Point defects in crystals that contain tungsten, calculated density of states near the Fermi level, distance to the site's neighbours and change in volume per atom

The table below lists the density of states near the Fermi level, distance to the site's neighbours and change in volume per atom of 11 point defects in crystals that contain tungsten, calculated with PBE in Quantum ESPRESSO.

| crystal | crystal structure | defect | DOS within 0.4 eV of the Fermi level (states/eV per atom) | mean distance to neighbours (Å) | change in volume (%) |
|---|---|---|---|---|---|
| WSiC2 | P3m1 | N-doped, cell of 32 atoms | 0.33 | 1.9515 | -0.794 |
| ReWO6 | P4/mmm | Ta-doped, cell of 32 atoms | 0.14 | 1.9634 | 0.996 |
| ZrWN2 | P-6 | 16.7% Ti | 0.16 | 2.1761 | -1.800 |
| WC | WC type | B-doped, −3% biaxial strain in the (0001) plane, cell of 36 atoms | 0.19 | 2.1979 | 0.305 |
| Ta2W3N5 | P-6m2 | 20% C | 0.40 | 2.2204 | 1.173 |
| WN | WC type | Nb-doped, cell of 36 atoms | 0.52 | 2.2208 | 0.275 |
| NbW2Mo3C6 | P3m1 | 5.56% B | 0.34 | 2.2521 | 0.518 |
| ZrWC | P3m1 | Hf-doped, cell of 27 atoms | 0.54 | 2.2738 | -0.241 |
| WSi2 | I4/mmm | Nb-doped, −2.4% biaxial strain in the (001) plane, cell of 27 atoms | 0.18 | 2.6143 | 0.569 |
| Nb2WMo | P2/m | 6.25% Sc | 0.77 | 2.8358 | 0.401 |
| Ta2W2Mo | I4mm | 10% Nb, +3% biaxial strain in the (001) plane | 0.59 | 3.0207 | 0.029 |

- In most cases, the crystals with the higher density of states near the Fermi level also showed the larger distance to the site's neighbours.
- An exception to this was found in Ta2W3N5 with 20% C compared with Nb-doped WSi2: 0.40 states/eV per atom against 0.18 states/eV per atom for the density of states near the Fermi level, which is higher for Ta2W3N5 with 20% C, but 2.2204 Å against 2.6143 Å for the distance to the site's neighbours, which is smaller for Ta2W3N5 with 20% C.
- At the top of the range for distance to the site's neighbours was Ta2W2Mo with 10% Nb with 3.0207 Å. At the bottom was N-doped WSiC2 with 1.9515 Å.